## Outward shift of the neighbours and defect formation energy computed for tantalum vacancies in crystals that contain nitrogen

The unnamed code was used to calculate the outward shift of the neighbours and defect formation energy of 11 tantalum vacancies in crystals that contain nitrogen with PBEsol, and the results were entered in the table.

| crystal | crystal structure | defect | mean outward shift of neighbours (Å) | defect formation energy (eV) |
|---|---|---|---|---|
| TiTa2Nb2N5 | I4/mmm | Ta vacancy, cell of 49 atoms | 0.002 | −0.1 |
| TaMoN2 | P-6 | Ta vacancy (3-fold site), cell of 35 atoms | −0.012 | 2.4 |
| Ta3Nb3C2N4 | Cm | Ta vacancy (next to 1 C and 5 N), cell of 35 atoms | 0.096 | 2.6 |
| Ta4N5 | I4/m | Ta vacancy, cell of 35 atoms | 0.042 | 2.8 |
| TiTaCN | R3m | Ta vacancy, cell of 27 atoms | 0.047 | 3.2 |
| TaNb4N5 | P-6m2 | Ta vacancy, cell of 39 atoms | 0.078 | 3.9 |
| Ta4NbN5 | P-6m2 | Ta vacancy (site 1 of 2), cell of 39 atoms | 0.073 | 3.9 |
| TaNb2N3 | P-6m2 | Ta vacancy, cell of 23 atoms | 0.085 | 4.1 |
| Ta5NbN6 | Cm | Ta vacancy (site 3 of 4), cell of 23 atoms | 0.104 | 4.7 |
| HfTaCN | Cm | Ta vacancy (site 2 of 3), cell of 23 atoms | 0.073 | 5.2 |
| SrTaNO2 | C2/m | Ta vacancy (site 2 of 3), cell of 39 atoms | 0.130 | 14.5 |

The table showed a tendency for crystals of higher defect formation energy to have a larger outward shift of the neighbours. Not every crystal followed this tendency. The Ta vacancy in Ta4NbN5, with a defect formation energy of 3.9 eV, had a higher defect formation energy than the Ta vacancy in Ta3Nb3C2N4 (2.6 eV), yet its outward shift of the neighbours of 0.073 Å was smaller than the 0.096 Å of the Ta vacancy in Ta3Nb3C2N4. No crystal in the table exceeded the Ta vacancy in SrTaNO2 in defect formation energy, which came to 14.5 eV, and none fell below the Ta vacancy in TiTa2Nb2N5, at −0.1 eV.

The defects were taken as neutral, and their energies were given for atoms exchanged with the pure elements.